# Table of maximum zone-centre phonon frequency without LO shift, mean nearest-neighbour distance and density for crystals of two elements

Here is what I got for 11 crystals of two elements. The table lists their maximum zone-centre phonon frequency without LO shift, mean nearest-neighbour distance and density, all calculated with RPBE in GPAW.

| crystal | structure | max. phonon at Γ, no LO shift (cm⁻¹) | mean nearest-neighbour distance (Å) | density (g/cm³) |
|---|---|---|---|---|
| YAs | rock salt | 169.71 | 2.94 | 5.380 |
| Pd3Sn | Cu3Au type | 181.33 | 2.88 | 10.759 |
| GaNi | CsCl type | 191.02 | 2.55 | 8.348 |
| GaSb | zinc blende | 205.78 | 2.72 | 5.142 |
| TiGe | zinc blende | 236.60 | 2.56 | 3.892 |
| RuAs2 | Pnnm | 286.68 | 2.48 | 7.955 |
| MgF2 | fluorite | 372.44 | 2.19 | 3.208 |
| SiGe | zinc blende | 395.01 | 2.45 | 3.704 |
| NbC | rock salt | 511.32 | 2.25 | 7.660 |
| SiC | wurtzite | 802.56 | 1.91 | 3.103 |
| SiC | P6_3mc | 885.18 | 1.91 | 3.109 |

Crystals with a higher density mostly have a lower maximum zone-centre phonon frequency without LO shift, though not in every case. One case that doesn't fit is NbC compared with TiGe. The density of NbC is 7.660 g/cm³ and that of TiGe is 3.892 g/cm³, but the maximum zone-centre phonon frequency without LO shift of NbC (511.32 cm⁻¹) is higher than the 236.60 cm⁻¹ of TiGe. A further case is GaNi against YAs. Although GaNi has the higher density (8.348 g/cm³ vs. 5.380 g/cm³), the maximum zone-centre phonon frequency without LO shift of GaNi is higher than that of YAs, 191.02 cm⁻¹ vs. 169.71 cm⁻¹. Pd3Sn has the highest density in the table at 10.759 g/cm³, and SiC (wurtzite) has the lowest density at 3.103 g/cm³. The mean density is 3.305 g/cm³ among the 3 crystals that contain silicon, against 6.543 g/cm³ among those that don't.